**Crystals that contain oxygen: electronic permittivities**

With AK13 in VASP, we calculate the electronic permittivities of 8 crystals that contain oxygen and list them below. The calculations start from crystal structures that PBEsol has already relaxed. The formula fixes the mean atomic mass, so no calculation enters it.

| crystal | mean atomic mass (u) | electronic relative permittivity |
|---|---|---|
| Ba2ZrTiO6 (Fm-3m) | 51.0 | 5.2 |
| Li3AlGa2O6 (C2/m) | 23.6 | 3.1 |
| Ba2HfTiO6 (Fm-3m) | 59.7 | 5.0 |
| Ba2TiPbO6 (Fm-3m) | 62.6 | 5.6 |
| LiAlO2 (R-3m) | 16.5 | 2.8 |
| LiGaO2 (R-3m) | 27.2 | 3.3 |
| Ba2TiSnO6 (Fm-3m) | 53.7 | 4.8 |
| Li3Al2GaO6 (C2/m) | 20.0 | 3.0 |

On the whole, the crystals with the higher electronic permittivity also have the higher mean atomic mass. Ba2ZrTiO6 and Ba2HfTiO6 break the tendency. The electronic permittivity is higher for Ba2ZrTiO6 (5.2, against 5.0), while the mean atomic mass is lower for Ba2ZrTiO6 (51.0 u, against 59.7 u). Of all entries, Ba2TiPbO6 shows the highest electronic permittivity (5.6), while LiAlO2 shows the lowest electronic permittivity (2.8). Splitting the table, we find a mean electronic permittivity of 5.2 among the 4 crystals that contain titanium and 3.0 among the remaining ones.

Such calculations say nothing about whether each crystal can be made. Some of the crystals listed exist only on paper.